Collected here are 17 crystals that contain phosphorus together with their density, band gap and volume per atom, as calculated in GPAW 26.7.0 with r2SCAN.

| crystal | density (g/cm³) | band gap (eV) | volume per atom (Å³) |
|---|---|---|---|
| In4SbAs2P (I-42m) | 5.428 | 0.2 | 29.131 |
| Hg2PCl (P3m1) | 6.708 | 0.0 | 28.941 |
| In2AsP (Pmn2_1) | 5.167 | 0.5 | 26.956 |
| GaInAsP (R3m) | 4.960 | 0.7 | 24.307 |
| Ga4As3P (P-43m) | 4.981 | 1.3 | 22.280 |
| Sc2PCl (Fmmm) | 3.200 | 0.0 | 20.278 |
| LiLaCdP2 (Pmmm) | 5.305 | 0.0 | 20.046 |
| Al3In5P8 (C2/m) | 4.834 | 0.0 | 19.385 |
| NaZnP (half-Heusler) | 3.530 | 1.1 | 18.712 |
| NiSi3P4 (I-42m) | 3.184 | 0.4 | 17.398 |
| TaNbAsP (Imm2) | 9.446 | 0.0 | 16.689 |
| Ta2Nb4AsP5 (Cm) | 8.245 | 0.0 | 16.169 |
| TaWMo2As2P2 (Pm) | 10.213 | 0.0 | 15.618 |
| AlGaPN (R3m) | 3.834 | 0.0 | 15.342 |
| SiP2C (P2_1) | 2.923 | 0.0 | 14.492 |
| WP (NiAs type) | 12.317 | 0.0 | 14.480 |
| NaPF4 (R-3m) | 3.007 | 3.4 | 11.960 |

Knowing the volume per atom of one of these crystals tells us little about its band gap.